**Table of effective electron mass and effective hole mass: crystals of space group Cmmm**

Calculated with PBEsol in VASP 6.6.1, the effective electron mass and effective hole mass of 15 crystals of space group Cmmm are listed here.

| crystal | electron mass (mₑ) | hole mass (mₑ) |
|---|---|---|
| NbAlO4 | 0.84 | 1.64 |
| VInO4 | 0.81 | 1.88 |
| HfSi3O8 | 0.75 | 1.64 |
| KAl2TlF8 | 0.74 | 1.44 |
| BaCaZr2O6 | 0.51 | 1.22 |
| Ti3PbO8 | 0.45 | 1.94 |
| SiCO4 | 0.44 | 1.54 |
| SnSeO4 | 0.43 | 0.60 |
| K6ICl5 | 0.41 | 1.44 |
| HfSiGeSnO8 | 0.34 | 1.52 |
| K2YTe2F | 0.33 | 0.53 |
| Si2GeSnO8 | 0.30 | 1.34 |
| Zr2HfSn3O9 | 0.26 | 0.39 |
| Sr3HfPb2O9 | 0.21 | 1.24 |
| Cs2Sn2BrCl5 | 0.12 | 0.06 |

Crystals with a larger effective hole mass mostly have a larger effective electron mass as well. HfSiGeSnO8 and BaCaZr2O6 go against this tendency. The effective hole mass of HfSiGeSnO8 is 1.52 mₑ and that of BaCaZr2O6 is 1.22 mₑ, but the effective electron mass of HfSiGeSnO8, 0.34 mₑ, is smaller than that of BaCaZr2O6, 0.51 mₑ. The effective hole mass is largest for Ti3PbO8 and smallest for Cs2Sn2BrCl5. BaCaZr2O6 and Sr3HfPb2O9 have nearly the same effective hole mass, 1.22 mₑ and 1.24 mₑ, but clearly different effective electron masses, 0.51 mₑ and 0.21 mₑ.